## Calculated band gap, density and volume per atom of crystals of space group I-42m that contain arsenic

Table 1 gives calculated values of band gap, density and volume per atom for 8 crystals of space group I-42m that contain arsenic. The calculations used PBE and were run in VASP. The column of mean atomic masses is derived from the formulas, not from the calculations.

```
crystal,band gap (eV),density (g/cm³),mean atomic mass (u),volume per atom (Å³)
In4SbAs3,0.0,5.351,100.73,31.3
Ga4Sb3As,0.0,5.250,89.89,28.4
GaIn3As4,0.0,5.281,89.23,28.1
AlIn3As4,0.0,4.979,83.89,28.0
Al3InAs4,1.1,4.143,61.93,24.8
Ga3AlAs4,0.6,4.695,66.98,23.7
GaAl3As4,1.3,3.959,56.29,23.6
Ga4As3P,0.5,4.833,66.83,23.0
```

Across the table, the volume per atom is largest for In4SbAs3 and smallest for Ga4As3P. The two values are 31.3 Å³ and 23.0 Å³. The data show a tendency for the volume per atom and the mean atomic mass to move together. A crystal with a larger volume per atom mostly has a higher mean atomic mass. A counterexample is found in Al3InAs4 and Ga3AlAs4. With 24.8 Å³ against 23.7 Å³, Al3InAs4 has the larger volume per atom. With 61.93 u against 66.98 u, its mean atomic mass is still lower than that of Ga3AlAs4. The 4 crystals that contain indium have a mean volume per atom of 28.1 Å³. The remaining crystals average 24.7 Å³.

PBE tends to underestimate band gaps relative to measurement.